The following table gives net spin moment per atom and degree of spin polarisation near the Fermi level for 8 crystals of space group F-43m. The values were obtained from PBE calculations performed with VASP.

| crystal | net moment per atom (μB) | degree of spin polarisation (%) |
|---|---|---|
| MnNiRhGe | 1.0 | 33.1 |
| TiAlCo4 | 0.5 | 39.3 |
| PrYAl4 | 0.4 | 61.3 |
| BaSrCrBiSe6 | 0.2 | 45.7 |
| BaSrCrBiS6 | 0.2 | 55.5 |
| BaSrCrBiO6 | 0.1 | 93.9 |
| NaLaTaFeO6 | 0.1 | 100.0 |
| LaTiRuSnO6 | 0.1 | 73.5 |

In terms of degree of spin polarisation near the Fermi level, NaLaTaFeO6 (100.0 %) and MnNiRhGe (33.1 %) mark the two ends of the range. As a rule, though not without exception, the crystals with a higher degree of spin polarisation near the Fermi level show a smaller net spin moment per atom. PrYAl4 and BaSrCrBiSe6 run against this tendency. The degree of spin polarisation near the Fermi level of PrYAl4 is higher (61.3 % against 45.7 %), yet its net spin moment per atom is larger (0.4 μB against 0.2 μB). The degree of spin polarisation near the Fermi level decreases monotonically along the series BaSrCrBiO6 93.9 %, BaSrCrBiS6 55.5 %, BaSrCrBiSe6 45.7 %, in which only one element changes down its group.